For 6 crystals of space group P6_3, static permittivity, electronic permittivity, band gap and birefringence were calculated with PBE using VASP and are tabulated below.

| crystal | static relative permittivity | electronic relative permittivity | band gap (eV) | birefringence, extraordinary less ordinary index |
|---|---|---|---|---|
| AgIO3 | 8.8 | 4.4 | 2.26 | -0.2508 |
| LiIO3 | 8.3 | 3.6 | 3.62 | -0.1413 |
| RbAlGeO4 | 6.7 | 2.7 | 3.74 | -0.0117 |
| CsLiSO4 | 6.1 | 2.4 | 5.42 | -0.0033 |
| KLiSO4 | 5.9 | 2.2 | 5.35 | 0.0013 |
| RbLiSO4 | 5.6 | 2.3 | 5.33 | 0.0003 |

In most cases a crystal with a larger band gap has a lower electronic permittivity. CsLiSO4 is an exception: its band gap is larger than that of KLiSO4 (5.42 eV against 5.35 eV), yet its electronic permittivity is higher (2.4 against 2.2). The band gap is largest for CsLiSO4 (5.42 eV) and smallest for AgIO3 (2.26 eV).